Table of volume per atom and transverse speed of sound for crystals of space group R3m

For 12 crystals of space group R3m, the volume per atom and transverse speed of sound below were calculated with PET-MAD-S 1.6 in UPET.

| crystal | volume per atom (Å³) | transverse speed of sound (km/s) |
|---|---|---|
| TaRe3Te4S4 | 22.0 | 1.8 |
| Ga3In2Sb4P | 29.6 | 2.2 |
| AlInSbN | 21.6 | 2.2 |
| Au4PbP10 | 20.6 | 2.4 |
| TaWCN | 10.8 | 2.5 |
| AlCuSeS | 20.1 | 2.6 |
| Mg5Se2S3 | 24.1 | 2.8 |
| TaMoSiC | 13.3 | 3.0 |
| TiVC | 12.0 | 3.1 |
| TiTa3C3 | 12.0 | 3.3 |
| NbAlC | 12.7 | 3.9 |
| Sc2AlGaN4 | 10.0 | 5.4 |

The transverse speed of sound is highest for Sc2AlGaN4 (5.4 km/s) and lowest for TaRe3Te4S4 (1.8 km/s). As a rule, a higher transverse speed of sound goes with a smaller volume per atom in this table. Mg5Se2S3 runs against this: its transverse speed of sound is higher than that of Au4PbP10 (2.8 km/s against 2.4 km/s), but its volume per atom is larger (24.1 Å³ against 20.6 Å³). Mean transverse speed of sound: 3.5 km/s for the 4 crystals that contain aluminium, 2.6 km/s for the rest.